The values of mean nearest-neighbour distance, work function and density of states near the Fermi level below were calculated, not measured. They cover 11 films that contain niobium and were obtained with PBE in Quantum ESPRESSO.

\begin{tabular}{lrrrrr}
\hline
crystal & crystal structure & film & mean nearest-neighbour distance (Å) & work function (eV) & DOS within 0.2 eV of the Fermi level (states/eV per atom) \\
\hline
TaNbRu2(110) & P4/mmm & 6.5 Å & 2.66 & 4.53 & 0.92 \\
NbW(110) & – & 9 Å, W at the surface & 2.67 & 4.67 & 0.87 \\
NbC(0001) & – & 9 Å, Nb at the surface & 2.10 & 3.54 & 0.41 \\
TiNbB2(010) & Amm2 & 8.2 Å & 2.05 & 3.89 & 0.73 \\
Ti3NbN4(110) & P4/mmm & 6.5 Å & 2.06 & 2.87 & 0.45 \\
Nb3CN2(010) & Immm & 6.6 Å & 2.14 & 3.29 & 0.60 \\
Ti2NbN3(100) & C2/m & 19.4 Å & 2.10 & 2.96 & 0.44 \\
NbAl2Ni(100) & I-4m2 & 5.7 Å & 2.61 & 4.21 & 0.75 \\
Nb4CN2(100) & I4/mmm & 6.6 Å & 2.13 & 3.44 & 0.57 \\
Nb3Mn3Sn2As4(10-10) & – & 9 Å, Sn at the surface & 2.54 & 4.52 & 0.83 \\
NbO2(100) & C2/m & 12.4 Å & 1.93 & 2.92 & 0.41 \\
\hline
\end{tabular}

NbW(110) has the largest mean nearest-neighbour distance in the table, at 2.67 Å. NbO2(100) has the smallest, at 1.93 Å. The mean nearest-neighbour distance and the density of states near the Fermi level tend to rise together. One exception involves NbC(0001) and TiNbB2(010). Of the two, NbC(0001) has the larger mean nearest-neighbour distance, 2.10 Å to 2.05 Å. Its density of states near the Fermi level, at 0.41 states/eV per atom, is lower than the 0.73 states/eV per atom of TiNbB2(010). The mean nearest-neighbour distance hardly separates TiNbB2(010) (2.05 Å) from Ti3NbN4(110) (2.06 Å). The density of states near the Fermi level does, at 0.73 states/eV per atom and 0.45 states/eV per atom.